# Crystals that contain chlorine: mean nearest-neighbour distance, density and formation energy

The table lists the mean nearest-neighbour distance, density and formation energy of 11 crystals that contain chlorine, all calculated with PET-OMat-S in UPET 0.3.1.

```
crystal              mean nearest-neighbour distance (Å)  density (g/cm³)  formation energy (eV/atom)
Cd2P3Cl (C2/c)                                    2.4133            4.192                       -0.41
ScTaP2Cl2 (R-3m)                                  2.5595            5.240                       -0.54
Ag6TeSCl2 (C2)                                    2.5770            5.902                       -0.26
AgCl (zinc blende)                                2.6202            4.296                       -0.59
Mg2SbCl (P3m1)                                    2.6325            3.057                       -0.86
Rb2ScTlCl6 (P4/mmm)                               2.8208            3.040                       -1.86
Cs2LiLuCl6 (Fm-3m)                                2.8272            3.755                       -2.31
Na3In2Cl5 (C2/m)                                  2.8694            2.898                       -1.54
KCuCl2 (P4/mmm)                                   2.8772            2.947                       -1.01
LaBrCl2 (Pm)                                      2.9928            4.171                       -2.48
CsSnBr2Cl (P4/mmm)                                3.1207            3.775                       -1.45
```

Crystals with a larger mean nearest-neighbour distance mostly have a lower formation energy. KCuCl2 and Rb2ScTlCl6 break the tendency. The mean nearest-neighbour distance is larger for KCuCl2 (2.8772 Å, against 2.8208 Å), while the formation energy is higher for KCuCl2 (-1.01 eV/atom, against -1.86 eV/atom). The trend fails for CsSnBr2Cl and Cs2LiLuCl6 too. Here CsSnBr2Cl carries the larger mean nearest-neighbour distance (3.1207 Å against 2.8272 Å), while the formation energy of CsSnBr2Cl, -1.45 eV/atom, is higher than the -2.31 eV/atom of Cs2LiLuCl6. Of all entries, Ag6TeSCl2 shows the highest formation energy (-0.26 eV/atom), while LaBrCl2 shows the lowest formation energy (-2.48 eV/atom).